Listed below are 14 crystals of the WC type, each with its shear modulus, elastic constant C11, elastic constant C12 and lattice parameter c as calculated with PBE in VASP.

| crystal | shear modulus (GPa) | C11 (GPa) | C12 (GPa) | c (Å) |
|---|---|---|---|---|
| HfMn | 28.6 | 132.15 | 91.3 | 4.442 |
| ZnCd | 10.3 | 83.37 | 53.1 | 5.248 |
| VN | 258.6 | 619.99 | 187.2 | 2.648 |
| NbN | 214.3 | 568.51 | 204.7 | 2.881 |
| MoC | 245.1 | 623.76 | 201.6 | 2.827 |
| CdAu | 16.9 | 81.85 | 67.1 | 4.593 |
| ZrN | 115.7 | 407.47 | 140.6 | 2.920 |
| MoN | 170.3 | 603.62 | 173.7 | 2.852 |
| CdPd | 29.9 | 115.80 | 79.5 | 4.468 |
| TaP | 125.1 | 290.71 | 116.7 | 3.337 |
| MoP | 135.8 | 341.80 | 119.4 | 3.194 |
| YTe | 34.8 | 84.85 | 40.1 | 4.050 |
| WP | 142.3 | 369.42 | 134.6 | 3.212 |
| MgCd | 14.6 | 54.56 | 33.3 | 4.781 |

Broadly, the lattice parameter c and the elastic constant C11 move in opposite directions, with some exceptions. An exception appears with HfMn and YTe. Although HfMn has the larger lattice parameter c (4.442 Å against 4.050 Å), its elastic constant C11 of 132.15 GPa is higher than the 84.85 GPa of YTe. For the 4 crystals that contain cadmium, the lattice parameter c averages 4.772 Å, whereas the other crystals average 3.236 Å.